## Densities of states near the Fermi level in a set of crystals of space group P6/mmm

For 9 crystals of space group P6/mmm, the densities of states near the Fermi level were calculated with LDA, using ABINIT, and the results are collected in the following table. Before the present calculations, all structures were relaxed with PBEsol. Of the quantities listed, only the mean atomic mass is obtained from the formula rather than from the calculations.

```
crystal  mean atomic mass (u)  DOS within 0.2 eV of the Fermi level (states/eV per atom)
MgB2                    15.31                                                      0.233
AlB2                    16.20                                                      0.125
CuC6                    19.37                                                      0.260
MnB2                    25.52                                                      0.328
AgC6                    25.71                                                      0.131
Ti                      47.87                                                      0.984
BaSi2                   64.50                                                      0.576
In                     114.82                                                      0.487
Hf                     178.49                                                      0.835
```

As the mean atomic mass increases, the density of states near the Fermi level mostly increases too. Compare AgC6 with CuC6. The mean atomic mass is higher for AgC6 (25.71 u, against 19.37 u), while the density of states near the Fermi level of AgC6 is lower (0.131 states/eV per atom, against 0.260 states/eV per atom). Of the crystals in the table, 3 contain boron. Their mean density of states near the Fermi level is 0.229 states/eV per atom, and that of the others 0.545 states/eV per atom. The density of states near the Fermi level ranges from 0.125 states/eV per atom for AlB2 to 0.984 states/eV per atom for Ti.